Table of formation energy and mean nearest-neighbour distance for crystals of space group I4/mmm

The table contains 8 crystals of space group I4/mmm. For each crystal it shows the formation energy and mean nearest-neighbour distance, calculated with SevenNet-l3i5 in SevenNet 0.13.0.

| crystal | formation energy (eV/atom) | mean nearest-neighbour distance (Å) |
|---|---|---|
| Co2NiAg | 0.3114 | 2.598 |
| Ti3Cu4 | -0.1494 | 2.594 |
| TaAl3 | -0.3525 | 2.728 |
| YRu2P2 | -1.0537 | 2.508 |
| Sc2InN3 | -1.1850 | 2.238 |
| Sr2Ti2Bi2OF2 | -2.1491 | 2.456 |
| Zr3GeO8 | -2.6828 | 2.164 |
| SiO2 | -2.7897 | 1.616 |

When the crystals are compared by formation energy, those with a higher formation energy mostly also have a larger mean nearest-neighbour distance. The tendency does not hold for Co2NiAg and TaAl3. For Co2NiAg, the formation energy is 0.3114 eV/atom and the mean nearest-neighbour distance is 2.598 Å. For TaAl3, they are -0.3525 eV/atom and 2.728 Å. So Co2NiAg has the higher formation energy but the smaller mean nearest-neighbour distance. The formation energy is highest for Co2NiAg, at 0.3114 eV/atom, and lowest for SiO2, at -2.7897 eV/atom. For the 3 crystals that contain oxygen, the mean formation energy is -2.5405 eV/atom, compared with -0.4858 eV/atom for the others.